### Worked example: maximum atomic spin moment and maximum gap near the Fermi level of point defects in crystals that contain oxygen

We start with a table of 14 point defects in crystals that contain oxygen. Its columns show the maximum atomic spin moment and maximum gap near the Fermi level, each calculated with SIESTA 5.4.2 at the PBE level. Note for beginners: the structures were not relaxed with the same method. That step was done beforehand with PBEsol.

| crystal | crystal structure | defect | max. spin moment of an atom (μB) | max. gap near the Fermi level (eV) |
|---|---|---|---|---|
| Ta3VO10 | Amm2 | 10% N | 0.697 | 0.751 |
| BaSb2O6 | P-31m | Sb interstitial, cell of 28 atoms | 0.255 | 0.820 |
| MgZnSn2O6 | R3 | Bi-doped, cell of 40 atoms | 0.161 | 1.002 |
| LiInO2 | R-3m | As-doped, cell of 28 atoms | 0.428 | 1.115 |
| ZnSnO3 | R32 | Zn vacancy, cell of 39 atoms | 0.258 | 1.268 |
| YScTa2O8 | P2 | Y interstitial, cell of 25 atoms | 0.346 | 1.909 |
| CdMoSiO6 | P312 | O vacancy, cell of 26 atoms | 0.701 | 1.940 |
| ScZnInO4 | R3m | Zn-on-In antisite, cell of 28 atoms | 0.131 | 2.054 |
| AlGaIn2O6 | R3 | Al vacancy, cell of 39 atoms | 0.352 | 2.140 |
| Ba3ZrSn2O9 | P4/mmm | Sn vacancy, cell of 29 atoms | 0.506 | 2.318 |
| Li4ZrO4 | Cmcm | 6.25% N | 0.713 | 3.050 |
| Sc2GaInO6 | R3 | In vacancy, cell of 39 atoms | 0.506 | 3.181 |
| Si3GeO8 | C2 | B-doped, cell of 24 atoms | 0.223 | 4.486 |
| CaSO4 | Cmcm | 16.7% Y | 0.545 | 5.891 |

The maximum atomic spin moment ranges from 0.131 μB for the Zn-on-In antisite in ScZnInO4 up to 0.713 μB for Li4ZrO4 with 6.25% N. Sorting the table by maximum atomic spin moment does not put the maximum gap near the Fermi level into any recognisable order.